### Crystals of space group P-6: density, elastic constant C13 and elastic constant C12

The workflow computed density, elastic constant C13 and elastic constant C12 for 19 crystals of space group P-6. It used SevenNet-0 as the method and SevenNet as the program. The results are collected in the following table.

```
crystal,density (g/cm³),C13 (GPa),C12 (GPa)
LaSmCl6,3.953,30.4,17.06
Ge3Sn3N8,5.459,66.8,101.64
Ti6GaBSb,5.615,117.7,102.94
Ti3V3Si2Ge,5.373,132.7,140.54
Zr3Co3SiGe2,7.458,136.6,117.20
MgCdPt4,15.409,138.0,127.44
Ti3Pt3Si2Ge,10.206,143.5,162.60
Ti3Co3SiGe2,6.722,152.2,130.23
Hf2Co12P7,8.742,186.1,184.71
TiTaVN3,8.272,191.1,223.14
Ta2Co12P7,8.921,195.6,177.22
ZrTaVN3,8.840,198.0,185.32
Hf3TaW2N6,13.837,200.4,175.86
TaNbVN3,9.258,216.2,222.07
HfWN2,14.063,219.0,208.73
TaNbC2,10.094,230.1,261.05
TaNbN2,10.713,231.1,246.26
Ta2NbN3,11.804,237.1,251.32
Ta5NbN6,12.906,241.9,254.22
```

For MgCdPt4, the density is 15.409 g/cm³. No other crystal in the table reaches this value. At the other end, LaSmCl6 has the lowest density, 3.953 g/cm³. The density and the elastic constant C13 mostly rise together. Where the density is higher, the elastic constant C13 is usually higher too. The tendency does not hold for every pair. For MgCdPt4, the density is higher than for TaNbVN3 (15.409 g/cm³ and 9.258 g/cm³), but the elastic constant C13 is lower (138.0 GPa and 216.2 GPa). The comparison of Ti3Pt3Si2Ge with ZrTaVN3 gives another exception. Ti3Pt3Si2Ge reaches the higher density of the two, with 10.206 g/cm³ for Ti3Pt3Si2Ge and 8.840 g/cm³ for ZrTaVN3. For elastic constant C13, the value of Ti3Pt3Si2Ge is lower, with 143.5 GPa for Ti3Pt3Si2Ge and 198.0 GPa for ZrTaVN3. The density is almost equal for Ti3Pt3Si2Ge (10.206 g/cm³) and TaNbC2 (10.094 g/cm³). The elastic constant C13, however, is 143.5 GPa for the first and 230.1 GPa for the second.